The table lists the formation energy, shear modulus, transverse speed of sound and band gap of 14 crystals of space group P-43m, which we calculate with PBEsol in GPAW.

```
crystal	formation energy (eV/atom)	shear modulus (GPa)	transverse speed of sound (km/s)	band gap (eV)
Cs4SnS4	-1.03	7.1	1.3	2.32
Rb4SnS4	-0.98	8.1	1.6	2.02
K4SnS4	-0.98	9.3	1.9	1.89
LuY3Pt4Sb4	-1.22	53.8	2.3	0.30
ZrHf3Pt4Ge4	-0.99	65.8	2.3	1.16
SiGe4Sn3	0.05	35.6	2.6	0.00
Ge7Sn	0.03	40.8	2.8	0.00
Hf4Ni4GeSn3	-0.70	86.0	2.8	0.44
AlIn3P4	-0.31	35.2	2.9	1.21
Li4Ga4SiGe3	-0.22	39.7	3.0	0.00
Li4Zn4As3P	-0.50	46.2	3.2	0.87
Si5Sn3	0.13	42.0	3.2	0.43
Si5Ge3	0.02	57.3	4.0	0.39
Si7Ge	0.01	59.7	4.7	0.28
```

Cs4SnS4 gives the lowest transverse speed of sound we find in this table, 1.3 km/s, while Si7Ge gives the highest transverse speed of sound, 4.7 km/s. In most cases, a higher formation energy goes with a higher transverse speed of sound.

SiGe4Sn3 and Li4Zn4As3P go against this tendency: SiGe4Sn3 has the higher formation energy (0.05 eV/atom against -0.50 eV/atom), yet its transverse speed of sound is lower, 2.6 km/s against 3.2 km/s. The series K4SnS4 1.9 km/s, Rb4SnS4 1.6 km/s, Cs4SnS4 1.3 km/s replaces one element by the next one down the group, and each step lowers the transverse speed of sound. For the remaining crystals the mean transverse speed of sound is 3.1 km/s, while for the 3 that contain sulfur it is 1.6 km/s. PBEsol usually gives band gaps smaller than those measured.